## Computed minimum direct gap and Debye temperature for elemental crystals

We ran PBEsol in VASP on 11 elemental crystals. What came out is the minimum direct gap and Debye temperature you see in the table.

```
crystal,structure,minimum direct gap (eV),elastic Debye temperature (K)
C,diamond,5.562,2225
C,P4_32_12,5.455,2165
C,R-3,4.711,2157
C,I4/mmm,4.516,2023
Si,diamond,2.516,625
S,P3_221,2.284,202
C,Ia-3,2.283,2226
B,R-3m,1.670,1530
Si,Cmcm,0.479,551
Se,P3_221,0.408,217
Se,P3_121,0.403,217
```

Now compare the Debye temperature with the minimum direct gap. A higher Debye temperature mostly comes with a larger minimum direct gap. But look at C (Ia-3) and C (R-3). C (Ia-3) has the higher Debye temperature, 2226 K against 2157 K. Yet its minimum direct gap is smaller: 2.283 eV against 4.711 eV. Now group them. Crystals that contain carbon: 5 of them, mean Debye temperature 2159 K. All the others: mean Debye temperature 557 K.